### Crystals that contain lead compared by minimum optical phonon frequency, Young's modulus and bulk modulus

For 15 crystals that contain lead, the minimum optical phonon frequency, Young's modulus and bulk modulus were computed with PET-MAD-S 1.6, using UPET 0.3.1. The results are given in the table.

| crystal | structure | min. optical phonon at Γ (cm⁻¹) | Young's modulus (GPa) | bulk modulus (GPa) |
|---|---|---|---|---|
| Pb2SbCl | P3m1 | 43.24 | 9.6 | 25.89 |
| Sr3PbF8 | C2/m | 63.26 | 86.5 | 74.37 |
| MgZnPbS3 | P3m1 | 60.91 | 40.6 | 74.90 |
| TlPbI3 | Pnma | 12.19 | 18.4 | 15.73 |
| Ca2AgPb | Amm2 | 66.58 | 50.6 | 33.62 |
| Cd2PbF6 | I4/mmm | 59.59 | 77.7 | 95.72 |
| Pb3SeS2 | P-3m1 | 40.04 | 66.1 | 53.28 |
| Sn2Pb3Se3S2 | R-3m | 11.01 | 63.6 | 50.73 |
| Si3Pb3N8 | R3 | 64.14 | 125.6 | 145.08 |
| Si6GePb3 | R3m | 29.49 | 78.2 | 59.84 |
| CdPbS2 | R-3m | 60.00 | 67.5 | 66.50 |
| AuSn2Pb2 | Aea2 | 28.40 | 24.6 | 45.22 |
| MgPb3Se4 | R-3m | 36.01 | 62.9 | 51.43 |
| Pb4P | I4/mmm | -37.10 | 23.1 | 29.56 |
| WGe4PbO8 | P2/m | -78.30 | 60.2 | 51.54 |

The bulk modulus is highest for Si3Pb3N8 (145.08 GPa) and lowest for TlPbI3 (15.73 GPa). The Young's modulus and the bulk modulus tend to go together in this table: a higher Young's modulus usually comes with a higher bulk modulus. Pb3SeS2 and MgZnPbS3 go against this trend. Pb3SeS2 has the higher Young's modulus of the two (66.1 GPa against 40.6 GPa), yet its bulk modulus (53.28 GPa) is lower than that of MgZnPbS3 (74.90 GPa). A word on the phonon frequencies listed here: by convention a negative value stands for an imaginary frequency, and any such value shows that the structure is unstable in this form. Whether all of these crystals can be made is not something these calculations show, and some of them exist only on paper.